We calculated the density of states near the Fermi level and surface energy for 6 films with (010) faces that contain indium with PBEsol in GPAW, and the results are listed below.

| crystal | crystal structure | film | DOS within 0.2 eV of the Fermi level (states/eV per atom) | surface energy (J/m²) |
|---|---|---|---|---|
| Al2GaInTe3Se(010) | Immm | 8.8 Å | 0.42 | 0.33 |
| HfIn(010) | Pnma | 4.1 Å | 0.89 | 1.42 |
| ZrHfIn2(010) | P2_1/m | 6.1 Å | 0.98 | 1.52 |
| MgIn2Sb(010) | Cm | 6.2 Å | 0.36 | 0.48 |
| MgIn2(010) | C2/m | 4.3 Å | 0.70 | 0.71 |
| InAg2Sn(010) | P2_1/m | 9.8 Å | 0.39 | 0.60 |

The highest density of states near the Fermi level belongs to ZrHfIn2(010) (0.98 states/eV per atom), and the lowest to MgIn2Sb(010) (0.36 states/eV per atom). Crystals with a higher density of states near the Fermi level mostly have a higher surface energy as well. The trend is not followed by Al2GaInTe3Se(010) and MgIn2Sb(010). The density of states near the Fermi level of Al2GaInTe3Se(010) is higher (0.42 states/eV per atom, against 0.36 states/eV per atom for MgIn2Sb(010)), while the surface energy of Al2GaInTe3Se(010), at 0.33 J/m², is lower than the 0.48 J/m² of MgIn2Sb(010).